# Surface energy and mean nearest-neighbour distance of films with (110) faces: Calculated Values

The table lists the surface energy and mean nearest-neighbour distance of 14 films with (110) faces, calculated with SevenNet-l3i5 in SevenNet 0.13.0.

```
crystal        crystal structure    film  surface energy (J/m²)  mean nearest-neighbour distance (Å)
TiC(110)             zinc blende  10.0 Å                    1.8                               1.9952
Zn2CdO3(110)              Cmc2_1  10.1 Å                    0.8                               1.9966
In2Si2O7(110)               C2/m  15.7 Å                    0.8                               1.7345
Th3B2C3(110)                P2/m   5.2 Å                    0.7                               1.9494
TiTaSi4(110)                F222   8.2 Å                    2.3                               2.4938
NiMoSi(110)         half-Heusler   9.9 Å                    2.0                               2.3803
MnAlCo2(110)             Heusler   8.0 Å                    2.0                               2.4259
MgGaIn2(110)               I-4m2   8.8 Å                    0.4                               3.0835
FeCo2Ni(110)              P4/mmm   3.5 Å                    1.6                               2.3849
CdO(110)               rock salt  15.2 Å                    1.1                               2.3330
PbSe(110)              rock salt  13.1 Å                    0.3                               2.9118
CoNiB(110)                  Fmmm   5.3 Å                    2.5                               2.0084
GaP(110)             zinc blende   7.7 Å                    0.7                               2.3421
TiO2(110)               P4_2/mnm  16.2 Å                    0.5                               1.9055
```

Sorting by the surface energy leaves the mean nearest-neighbour distance without a clear pattern.